The table below listed the elastic constant C11, mean nearest-neighbour distance and elastic constant C44 of 10 crystals that contain indium, all calculated with MACE-MPA-0 in MACE 0.3.16.

| crystal | structure | C11 (GPa) | mean nearest-neighbour distance (Å) | C44 (GPa) |
|---|---|---|---|---|
| Sc2InN3 | I4/mmm | 358.10 | 2.2231 | 131.2 |
| AlGa2In2N5 | R-3m | 356.20 | 2.1696 | 99.9 |
| GaInO3 | P6_3/mmc | 246.08 | 2.0163 | 88.5 |
| Ti2InGe | P6_3/mmc | 105.10 | 2.6133 | 72.5 |
| Cr3InN | Pm-3m | 203.22 | 2.1276 | 71.4 |
| Ti4In2NO | P-3m1 | 215.05 | 2.3219 | 69.3 |
| InCo4AuSe8 | F-43m | 105.44 | 2.4369 | 33.5 |
| InAgAu2 | F-43m | 80.79 | 2.9110 | 31.5 |
| AlGa4In3Sb8 | P3m1 | 77.00 | 2.7118 | 20.5 |
| AlGaIn2SbAs3 | R3m | 85.68 | 2.5598 | 19.6 |

The table showed a tendency for the elastic constant C11 to be lower in crystals whose mean nearest-neighbour distance was larger. One exception was Sc2InN3. Its mean nearest-neighbour distance of 2.2231 Å was larger than the 2.0163 Å of GaInO3, but its elastic constant C11 of 358.10 GPa was higher than the 246.08 GPa of GaInO3. Reading down the column, we found the largest mean nearest-neighbour distance for InAgAu2 (2.9110 Å) and the smallest mean nearest-neighbour distance for GaInO3 (2.0163 Å).